### Computed volume per atom, band gap and formation energy, crystals that contain oxygen

Listed below are 18 crystals that contain oxygen with their volume per atom, band gap and formation energy. All values were calculated with MS2, using VASP 6.6.1.

| crystal | volume per atom (Å³) | band gap (eV) | formation energy (eV/atom) |
|---|---|---|---|
| P2SeO2 (I4/mmm) | 12.4 | 0.00 | −0.213 |
| TaNbAg2O6 (R-3) | 12.2 | 1.46 | −1.942 |
| LaNbO4 (P-4m2) | 12.6 | 1.64 | −2.910 |
| BaTiSnPbO6 (F-43m) | 13.1 | 3.23 | −2.469 |
| KNbO3 (P4mm) | 13.2 | 1.69 | −2.552 |
| ZrHfO4 (Cmmm) | 12.6 | 3.94 | −3.631 |
| MgSiO3 (R-3) | 8.8 | 6.71 | −2.899 |
| SrCaHf2O6 (P4/mmm) | 13.6 | 3.99 | −3.475 |
| Mg4HfTiO8 (P222_1) | 11.1 | 4.02 | −3.147 |
| Sb2SeO2 (I4/mmm) | 16.5 | 0.00 | −0.964 |
| Na2TaNbO6 (R-3) | 11.9 | 2.51 | −2.631 |
| MgZrO3 (P4mm) | 14.1 | 2.47 | −2.952 |
| K2TaNbO6 (Fm-3m) | 12.9 | 1.92 | −2.665 |
| TaO (rock salt) | 11.1 | 0.00 | −0.948 |
| MgHfO3 (P4mm) | 13.5 | 2.29 | −3.012 |
| Hf2WSiO8 (P2) | 10.6 | 0.00 | −2.854 |
| KNbO3 (cubic perovskite) | 13.1 | 1.66 | −2.547 |
| LaYO3 (P3m1) | 14.8 | 4.28 | −3.648 |

At the top of the range in volume per atom stands Sb2SeO2, with 16.5 Å³. At the bottom stands MgSiO3, with 8.8 Å³. Knowing the volume per atom of a crystal in this table says little about its formation energy. P2SeO2 (12.4 Å³) and TaNbAg2O6 (12.2 Å³) are close in volume per atom, yet their formation energy values, −0.213 eV/atom and −1.942 eV/atom, differ clearly.